# Chlorine-doped crystals: maximum gap near the Fermi level, change in volume per atom and distance to the site's neighbours

This table gives maximum gap near the Fermi level, change in volume per atom and distance to the site's neighbours for 7 chlorine-doped crystals. None of these values are measured. They come from r2SCAN calculations carried out in the unnamed plane-wave code.

| crystal | crystal structure | defect | max. gap near the Fermi level (eV) | change in volume (%) | mean distance to neighbours (Å) |
|---|---|---|---|---|---|
| Cu2HgGeS4 | Pmn2_1 | Cl-doped, cell of 32 atoms | 0.25 | 1.7 | 2.6095 |
| Mg2ZnCd2S5 | Imm2 | Cl-doped, cell of 30 atoms | 2.26 | 2.0 | 2.6828 |
| KNbO3 | Amm2 | Cl-doped, cell of 40 atoms | 2.02 | 2.7 | 2.5055 |
| ZrO2 | I4_1/amd | Cl-doped, cell of 30 atoms | 4.32 | 2.7 | 2.5397 |
| Y2O3 | R-3c | Cl-doped, cell of 30 atoms | 4.94 | 4.3 | 2.7508 |
| Ba2LaRuO6 | P-1 | Cl-doped, cell of 40 atoms | 0.77 | 1.8 | 2.3994 |
| SiC | zinc blende | Cl-doped, cell of 54 atoms | 1.38 | 2.0 | 2.3443 |

The change in volume per atom is largest for Cl-doped Y2O3 (4.3 %) and smallest for Cl-doped Cu2HgGeS4 (1.7 %). The change in volume per atom and the maximum gap near the Fermi level tend to go together in this table: a larger change in volume per atom usually comes with a larger maximum gap near the Fermi level. The trend does not hold for Cl-doped KNbO3 and Cl-doped Mg2ZnCd2S5. The change in volume per atom is 2.7 % for Cl-doped KNbO3 and 2.0 % for Cl-doped Mg2ZnCd2S5, while the maximum gap near the Fermi level is 2.02 eV and 2.26 eV respectively, so the maximum gap near the Fermi level of Cl-doped KNbO3 is smaller. The 4 crystals that contain oxygen have a mean change in volume per atom of 2.9 %, compared with 1.9 % for the others.